Computed Fermi velocities of crystals of the Cu3Au type

The table lists Fermi velocities for 10 crystals of the Cu3Au type, calculated at the LDA level with SIESTA. Geometries come from an earlier relaxation with PBE. Unlike the other columns, the mean atomic mass is fixed by the formula alone.

| crystal | mean Fermi velocity (×10⁵ m/s) | mean atomic mass (u) |
|---|---|---|
| FeNi3 | 2.8 | 58 |
| FeCo3 | 3.0 | 58 |
| VZn3 | 3.6 | 62 |
| VPd3 | 2.2 | 93 |
| Ni3Pt | 2.2 | 93 |
| VAg3 | 3.3 | 94 |
| FePd3 | 2.9 | 94 |
| VPt3 | 2.6 | 159 |
| FePt3 | 3.0 | 160 |
| NiPt3 | 2.8 | 161 |

Along FeNi3 2.8 ×10⁵ m/s, FePd3 2.9 ×10⁵ m/s, FePt3 3.0 ×10⁵ m/s, each step down the group increases the Fermi velocity. Mean atomic mass and Fermi velocity show no clear relation in this table.